# Log entry: shear modulus and transverse speed of sound of crystals that contain caesium

Below are the shear modulus and transverse speed of sound for 12 crystals that contain caesium. I computed every value with PET-OMAD-S in UPET 0.3.1.

```
crystal                     shear modulus (GPa)  transverse speed of sound (km/s)
CsScSe2 (R-3m)                             25.5                               2.3
Cs2NaYF6 (Fm-3m)                           19.1                               2.1
CsLaS2 (R-3m)                              17.5                               2.0
CsYTe2 (R-3m)                              16.7                               1.8
CsK3F4 (Pm-3m)                             14.2                               2.1
CsCdIBr2 (P4/mmm)                          13.4                               1.6
Cs3RbPd2C4 (Cm)                            11.9                               1.6
CsCaIBr2 (P4/mmm)                           9.9                               1.6
Cs2Cu2Br3Cl3 (Fmm2)                         9.1                               1.4
CsPbBr3 (cubic perovskite)                  7.4                               1.2
CsKBr2 (P4/mmm)                             6.3                               1.4
Cs2BrCl (R-3m)                              6.2                               1.3
```

The shear modulus of CsScSe2, 25.5 GPa, is the highest shear modulus here, while that of Cs2BrCl, 6.2 GPa, is the lowest shear modulus. I see a tendency for the transverse speed of sound to be higher where the shear modulus is higher.

Compare CsLaS2 and CsK3F4. The shear modulus of CsLaS2 is higher (17.5 GPa against 14.2 GPa), and still its transverse speed of sound is lower (2.0 km/s against 2.1 km/s). I split the table: the 6 crystals that contain bromine average 8.7 GPa in shear modulus, the remaining ones 17.5 GPa.